On the mean nearest-neighbour distance and density of states near the Fermi level of crystals of four elements

Calculations with PBEsol in CP2K 2026.2 gave the mean nearest-neighbour distance and density of states near the Fermi level listed here for 17 crystals of four elements.

| crystal | structure | mean nearest-neighbour distance (Å) | DOS within 0.2 eV of the Fermi level (states/eV per atom) |
|---|---|---|---|
| TaVWN3 | Amm2 | 2.136 | 0.40 |
| HfTi2CN2 | Immm | 2.161 | 0.32 |
| CaNb2PbO6 | P4/mmm | 2.164 | 0.34 |
| SrMgNb2O6 | P4/mmm | 2.172 | 0.32 |
| ZrHfTi2N4 | P4/mmm | 2.181 | 0.40 |
| Hf2Ti2C3N | R3m | 2.189 | 0.18 |
| TaVSiC | R3m | 2.207 | 0.86 |
| Sr2NbSbO6 | P4/mmm | 2.214 | 0.15 |
| CoPdAsP | Pmm2 | 2.351 | 0.63 |
| Ni2Pd2Si3Sn | Pm | 2.359 | 0.28 |
| LiInCuS3 | Imm2 | 2.382 | 0.39 |
| TiNiPt2Si4 | Pm | 2.403 | 0.56 |
| Pt2Ir2Si3Ge | Pm | 2.417 | 0.15 |
| LaCo2SiGe | I4mm | 2.456 | 0.76 |
| VW2Si3Ge3 | I4mm | 2.599 | 0.30 |
| BaNiCuAs2 | I-4m2 | 2.605 | 0.56 |
| AlFePtRh | Pmmm | 2.626 | 0.74 |

We saw no clear link between the mean nearest-neighbour distance and the density of states near the Fermi level of these crystals. The mean nearest-neighbour distance of TiNiPt2Si4 (2.403 Å) was close to that of Pt2Ir2Si3Ge (2.417 Å), yet their density of states near the Fermi level differed clearly, 0.56 states/eV per atom against 0.15 states/eV per atom.